This section reports calculated distance to the site's neighbours and change in volume per atom for 9 point defects in crystals that contain silicon. All values come from MACE-MPA-0 calculations carried out in MACE.

```
crystal   crystal structure                      defect  mean distance to neighbours (Å)  change in volume (%)
Si5Ge                  P3m1   C-doped, cell of 36 atoms                           2.0213                  −3.1
Si                     Ia-3   B-doped, cell of 32 atoms                           2.0938                  −2.9
TaSiC2                  R3m   P-doped, cell of 28 atoms                           1.8510                  −0.7
ZrReSi                P-62m  Sc-doped, cell of 27 atoms                           2.8747                  −0.2
CoNi3Si4                 R3  Ga-doped, cell of 32 atoms                           2.5937                   0.8
MoSiC2                P-4m2  In-doped, cell of 32 atoms                           2.2160                   1.3
WMoSi4                 Cmme                    12.5% Ge                           2.6502                   1.5
WSiGe                  Cmcm  Sn-doped, cell of 36 atoms                           2.7673                   1.8
SiSn                   Pmma                    12.5% Sb                           2.7447                   3.9
```

At 3.9 %, the change in volume per atom of SiSn with 12.5% Sb exceeds that of every other entry, and at −3.1 %, the change in volume per atom of C-doped Si5Ge is below all the rest. Crystals with a larger change in volume per atom tend, on the whole, to have a larger distance to the site's neighbours as well. One departure from the trend involves WMoSi4 with 12.5% Ge and Sc-doped ZrReSi. The change in volume per atom is 1.5 % for WMoSi4 with 12.5% Ge and −0.2 % for Sc-doped ZrReSi, whereas the distance to the site's neighbours is 2.6502 Å and 2.8747 Å respectively, so the distance to the site's neighbours of WMoSi4 with 12.5% Ge is smaller despite its larger change in volume per atom.